Surface energy and mean nearest-neighbour distance of films with (100) faces

Listed below are surface energy and mean nearest-neighbour distance of 10 films with (100) faces. All values were calculated with SevenNet-l3i5 using SevenNet 0.13.0.

| crystal | crystal structure | film | surface energy (J/m²) | mean nearest-neighbour distance (Å) |
|---|---|---|---|---|
| Ti3CN2(100) | C2/m | 13.5 Å | 2.79 | 2.0648 |
| Mg3Zn2O5(100) | C2/m | 4.4 Å | 2.21 | 1.9006 |
| Ni3Cu(100) | I4/mmm | 7.1 Å | 1.94 | 2.4545 |
| Ti2Si3Ge(100) | C2 | 8.5 Å | 1.56 | 2.5564 |
| RuO2(100) | rutile | 11.2 Å | 1.41 | 1.9397 |
| GdPdRuSi2(100) | I-4m2 | 8.2 Å | 1.40 | 2.5045 |
| Si3GeC2(100) | Imm2 | 6.2 Å | 1.16 | 1.9479 |
| ZrTiO4(100) | C2/m | 5.1 Å | 1.01 | 1.9791 |
| AlGa2P3(100) | I-4m2 | 5.8 Å | 0.82 | 2.3537 |
| LaCuTeO(100) | P4/nmm | 8.3 Å | 0.54 | 2.4217 |

Knowing the surface energy of a crystal here says little about its mean nearest-neighbour distance. RuO2(100) and GdPdRuSi2(100) match in surface energy (1.41 J/m² against 1.40 J/m²) but not in mean nearest-neighbour distance (1.9397 Å against 2.5045 Å).